For 17 crystals of space group Cm, longitudinal speed of sound, Debye temperature and Young's modulus were computed at the PET-OMAD-S+D3(BJ) level using UPET 0.3.1 and are summarized in the table.

| crystal | longitudinal speed of sound (km/s) | elastic Debye temperature (K) | Young's modulus (GPa) |
|---|---|---|---|
| ScGa2In3As6 | 4.0 | 215.7 | 51.8 |
| Al2GaIn3Sb6 | 3.9 | 221.4 | 61.0 |
| AlGaInSb3 | 3.9 | 225.9 | 62.0 |
| AlGaInAs3 | 4.6 | 284.4 | 79.8 |
| Na4VInO6 | 4.8 | 340.4 | 55.4 |
| Al3Ga2InAs3P3 | 5.5 | 352.0 | 94.0 |
| AlGaInP3 | 5.7 | 366.4 | 96.6 |
| Al4Ga2AsP5 | 6.5 | 437.2 | 108.1 |
| ScAlIn2N4 | 6.4 | 443.5 | 147.0 |
| AlGaInN3 | 7.0 | 541.1 | 210.5 |
| ScAl4GaIn2N8 | 7.5 | 569.1 | 196.0 |
| AlGa3InN5 | 6.8 | 582.5 | 253.2 |
| YAl4GaN6 | 8.0 | 591.0 | 179.4 |
| AlGa5N6 | 7.6 | 629.7 | 262.5 |
| Sc3Al3In2N8 | 7.6 | 655.0 | 261.1 |
| AlB5P3N3 | 8.8 | 735.2 | 163.8 |
| Ge3C5 | 8.5 | 784.6 | 366.1 |

In most cases the Young's modulus is higher where the Debye temperature is higher. AlB5P3N3 deviates from this trend: its Debye temperature (735.2 K) exceeds that of AlGa3InN5 (582.5 K), yet its Young's modulus (163.8 GPa) is lower than that of AlGa3InN5 (253.2 GPa). Whether each of these crystals can be made is not addressed by calculations of this kind, and some exist only in computation.